Crystals of the Cu3Au type that contain silver: lattice parameter a, density and Fermi velocity

For 16 crystals of the Cu3Au type that contain silver, the lattice parameter a, density and Fermi velocity were calculated with PBE, using VASP, and the results are collected in the table.

```
crystal,a (Å),density (g/cm³),mean Fermi velocity (×10⁵ m/s)
Co3Ag,3.69,9.37,2.965
AgMo3,3.99,10.31,6.144
AgW3,4.01,16.93,6.172
FeAg3,4.06,9.38,2.348
Ag3Pd,4.09,10.44,8.937
Ti3Ag,4.09,6.09,1.652
AlAg3,4.09,8.49,11.761
Ag3Au,4.14,12.15,10.482
Ta3Ag,4.16,15.02,3.577
MgAg3,4.16,8.02,12.015
Nb3Ag,4.17,8.87,3.598
Ag3Hg,4.23,11.49,11.715
HfAg3,4.24,10.95,3.351
Ag3Sn,4.27,9.46,11.366
Zr3Ag,4.41,7.39,2.691
AgSn3,4.67,7.57,8.254
```

The highest Fermi velocity in this set belongs to MgAg3 (12.015 ×10⁵ m/s) and the lowest to Ti3Ag (1.652 ×10⁵ m/s). Sorting by Fermi velocity does not put the density values into any recognisable order. AgMo3 and AgW3 sit almost level in Fermi velocity (6.144 ×10⁵ m/s and 6.172 ×10⁵ m/s), while their density values, 10.31 g/cm³ and 16.93 g/cm³, are well apart.